### Crystals with the fluorite structure compared by elastic constant C12, volume per atom and elastic constant C11

For 6 crystals with the fluorite structure, the table gives the elastic constant C12, volume per atom and elastic constant C11 as calculated with vdW-DF-cx in SIESTA.

```
crystal  C12 (GPa)  volume per atom (Å³)  C11 (GPa)
GeSn2           44                28.127         48
NiSi2          125                13.414        186
CoSi2          154                12.807        255
ZrO2           110                10.967        547
SnO2            51                11.399        466
TiO2            85                 9.217        622
```

The order by volume per atom is the exact reverse of the order by elastic constant C11 for every crystal in the table. GeSn2 has the largest volume per atom in the table (28.127 Å³), and TiO2 has the smallest volume per atom (9.217 Å³). Averaged over the 3 crystals that contain oxygen, the volume per atom is 10.528 Å³, compared with 18.116 Å³ for the rest.